Crystals of space group Pmm2 that contain sulfur and their calculated lattice parameter c and lattice parameter b

These 11 crystals of space group Pmm2 that contain sulfur are listed with their lattice parameter c and lattice parameter b, which we calculated with r2SCAN+D3(BJ) in VASP.

```
crystal,c (Å),b (Å)
WMo3Se2S6,5.542,12.5497
TaReSn2S8,6.183,11.9825
ZrTaW2S8,5.764,12.2522
W2SeS3,5.540,12.6044
Ta2VMoS8,5.641,12.1509
NbW2MoS8,5.567,12.1998
TaMo3S8,5.570,12.1950
VMo3S8,5.499,12.1243
NbMo3S8,5.570,12.1654
VReMo2S8,5.489,11.8739
V2ReWS8,5.455,12.0967
```

In this table, lattice parameter b and lattice parameter c show no clear relation. TaReSn2S8 has the largest lattice parameter c in the table, 6.183 Å, while V2ReWS8 has the smallest, 5.455 Å. For the 4 crystals that contain tantalum, the mean lattice parameter c comes to 5.790 Å. The others average 5.523 Å.